This table gives band gap and Poisson's ratio for 9 crystals of space group Amm2 that contain arsenic. They were computed in VASP at the PBEsol level. PBEsol usually underestimates band gaps compared with measurement.

| crystal | band gap (eV) | Poisson's ratio |
|---|---|---|
| Ga4AsP3 | 1.2 | 0.242 |
| K4Ag2BiAs | 1.0 | 0.290 |
| Al2In2As3P | 0.8 | 0.284 |
| Ga4As3P | 0.7 | 0.243 |
| Ga2In2AsP3 | 0.6 | 0.271 |
| Al4Sb3As | 0.4 | 0.272 |
| Al3GaSb2As2 | 0.4 | 0.267 |
| AlB3As4 | 0.3 | 0.208 |
| In4As3P | 0.0 | 0.298 |

Ga4AsP3 has the largest band gap, 1.2 eV, while In4As3P has the smallest, 0.0 eV. Sorting the crystals by Poisson's ratio reveals no clear pattern in the band gap. Although their Poisson's ratios are close (0.242 for Ga4AsP3, 0.243 for Ga4As3P), the band gap of Ga4AsP3 is 1.2 eV and that of Ga4As3P is 0.7 eV.